This table contains 6 crystals that contain magnesium. Their elastic constant C11, minimum optical phonon frequency and elastic constant C13 were not taken from experiment but calculated with PET-OMAD-S in UPET.

```
crystal     structure  C11 (GPa)  min. optical phonon at Γ (cm⁻¹)  C13 (GPa)
Mg2BrCl3        P-6m2      38.79                            47.26       13.3
Mg4Sc            I4/m      61.95                           157.20       31.8
BaMgAl3         I-4m2      76.98                           108.35       30.9
Mg4GaSb          R-3m      80.02                            69.03       25.6
Mg3Pt2       P6_3/mmc      92.82                            43.52       62.6
Mg4PbSe2S3       I4mm     114.82                            22.21       28.6
```

Among the listed crystals, the minimum optical phonon frequency of Mg4Sc is highest and that of Mg4PbSe2S3 is lowest, with 157.20 cm⁻¹ and 22.21 cm⁻¹ respectively. For most crystals in the table, a higher minimum optical phonon frequency is accompanied by a lower elastic constant C11. An exception to this tendency is BaMgAl3: its minimum optical phonon frequency is higher than that of Mg2BrCl3 (108.35 cm⁻¹ against 47.26 cm⁻¹), yet its elastic constant C11 is higher (76.98 GPa against 38.79 GPa).